This table gives calculated minimum direct gap and volume per atom for 7 crystals that contain tellurium. The method is MS-B86bl, and the calculations were done in VASP 6.6.1. The mean atomic mass is not a calculated result. It follows from the chemical formula.

\begin{tabular}{lrrrr}
\hline
crystal & structure & mean atomic mass (u) & minimum direct gap (eV) & volume per atom (Å³) \\
\hline
CdTe & R3m & 120.0 & 0.9 & 35.6 \\
CdTe & zinc blende & 120.0 & 0.9 & 35.6 \\
Zn3Te2Se & Imm2 & 88.4 & 1.3 & 26.9 \\
ZnTe & zinc blende & 96.5 & 1.4 & 29.0 \\
LiAlTe2 & I-42d & 72.3 & 2.8 & 31.1 \\
TeO3 & R-3c & 43.9 & 1.5 & 12.1 \\
Cd3Te2Se & Imm2 & 111.9 & 0.7 & 33.4 \\
\hline
\end{tabular}

The minimum direct gap is largest for LiAlTe2, at 2.8 eV, and smallest for Cd3Te2Se, at 0.7 eV. In most pairs of crystals, the one with the higher mean atomic mass has the smaller minimum direct gap. CdTe (R3m) and Cd3Te2Se go against this. Although CdTe (R3m) has the higher mean atomic mass of the two (120.0 u and 111.9 u), its minimum direct gap of 0.9 eV is larger than the 0.7 eV of Cd3Te2Se. The 3 crystals that contain cadmium have a mean minimum direct gap of 0.8 eV. For the others, the mean is 1.8 eV.